### Computed longitudinal speed of sound, mean nearest-neighbour distance and maximum zone-centre phonon frequency without LO shift of crystals that contain ruthenium

For 9 crystals that contain ruthenium, the longitudinal speed of sound, mean nearest-neighbour distance and maximum zone-centre phonon frequency without LO shift given below were calculated with MACE-MPA-0 using MACE 0.3.16.

```
crystal             longitudinal speed of sound (km/s)  mean nearest-neighbour distance (Å)  max. phonon at Γ, no LO shift (cm⁻¹)
Hf2VRuO8 (Cmm2)                                    6.4                                2.002                                   695
La2AlRuO6 (P4/mmm)                                 6.5                                2.070                                   735
Co2NiRuSi8 (R3m)                                   6.7                                2.330                                   350
TiPtRu2Si4 (Pm)                                    5.7                                2.432                                   361
Al8Cu3Ru (C2)                                      6.0                                2.515                                   336
Ni2CuRu (R3m)                                      5.8                                2.517                                   253
TaCo5CuRu (Pmm2)                                   5.4                                2.529                                   229
CoIrRuW (Pmmm)                                     5.9                                2.663                                   203
MnPd2Pt2Ru3 (Pmmm)                                 5.3                                2.672                                   194
```

Of all entries, Co2NiRuSi8 has the highest longitudinal speed of sound (6.7 km/s) and MnPd2Pt2Ru3 has the lowest (5.3 km/s). A higher longitudinal speed of sound tends to go with a smaller mean nearest-neighbour distance in this table. For Co2NiRuSi8 and Hf2VRuO8, the longitudinal speed of sound is 6.7 km/s and 6.4 km/s, and the mean nearest-neighbour distance is 2.330 Å and 2.002 Å. Here the crystal with the higher longitudinal speed of sound has the larger mean nearest-neighbour distance, against the tendency. Another exception is CoIrRuW compared with TiPtRu2Si4. Although CoIrRuW has the higher longitudinal speed of sound, 5.9 km/s against 5.7 km/s for TiPtRu2Si4, it has a larger mean nearest-neighbour distance: 2.663 Å against 2.432 Å.